Here we list static permittivity, formation energy and refractive index for 6 crystals that contain zirconium. The calculations used PBE+D3(BJ) and were run in the unnamed code. Mean atomic mass comes from the chemical formula, not from the calculations. Whether a crystal can be made is not shown by these calculations. Some entries are known only in theory.

| crystal | structure | static relative permittivity | formation energy (eV/atom) | mean atomic mass (u) | long-wavelength refractive index |
|---|---|---|---|---|---|
| ZrHfF8 | C222 | 10.2 | -3.6550 | 42 | 1.6 |
| ZrCl4 | C2/c | 6.1 | -1.9354 | 47 | 1.8 |
| Zr2TiSnN4Cl4 | Fmm2 | 28.7 | -1.3588 | 46 | 2.5 |
| ZrHfI8 | P2 | 8.3 | -1.2494 | 128 | 2.3 |
| Zr3HfP4I4 | P3m1 | 19.3 | -0.9467 | 90 | 3.5 |
| ZrHf3P4I4 | P3m1 | 18.6 | -0.9221 | 105 | 3.4 |

In most cases, the static permittivity is higher where the refractive index is higher. This is a tendency, not a rule. ZrCl4 is an exception. Its refractive index is higher than that of ZrHfF8 (1.8 against 1.6). Yet its static permittivity is lower: 6.1 against 10.2. The static permittivity is highest for Zr2TiSnN4Cl4 and lowest for ZrCl4. The values are 28.7 and 6.1.